## Films with (110) faces: surface energy, work function and mean nearest-neighbour distance

The table lists surface energy, work function and mean nearest-neighbour distance for 14 films with (110) faces, calculated at the PBEsol level with SIESTA 5.4.2.

```
crystal,crystal structure,film,surface energy (J/m²),work function (eV),mean nearest-neighbour distance (Å)
CdO(110),rock salt,15.2 Å,1.6,4.753,2.31
ZnRu2Ge(110),P4/mmm,6.3 Å,2.0,4.579,2.53
ZnCu(110),CsCl type,12.4 Å,1.9,4.528,2.50
Cu(110),fcc,5.1 Å,2.4,4.257,2.46
TiZn(110),CsCl type,13.2 Å,2.4,4.132,2.68
ScBi(110),rock salt,14.7 Å,1.1,3.880,2.94
MgPd(110),CsCl type,9.0 Å,1.4,3.804,2.69
LiIn2Ru(110),Heusler,4.5 Å,1.1,3.675,2.73
LaNiBi(110),half-Heusler,7.0 Å,1.2,3.176,2.71
LiMgSn(110),half-Heusler,4.5 Å,0.6,3.065,2.87
TiMoN(110),I4_1md,7.4 Å,3.2,3.064,1.98
TiN(110),rock salt,9.0 Å,3.1,2.875,2.04
CaLiMg2(110),P4/mmm,10.2 Å,0.7,2.363,3.07
ZrTiN2(110),P4/mmm,8.9 Å,1.6,2.161,2.12
```

Among these crystals, TiMoN(110) shows the highest surface energy and LiMgSn(110) the lowest, with 3.2 J/m² and 0.6 J/m². Surface energy and mean nearest-neighbour distance tend to move in opposite directions across the table. One departure: TiZn(110) exceeds CdO(110) in surface energy (2.4 J/m² against 1.6 J/m²), while its mean nearest-neighbour distance of 2.68 Å is larger than the 2.31 Å of CdO(110). The mean surface energy is 0.8 J/m² for the 3 crystals that contain lithium and 2.0 J/m² for all others.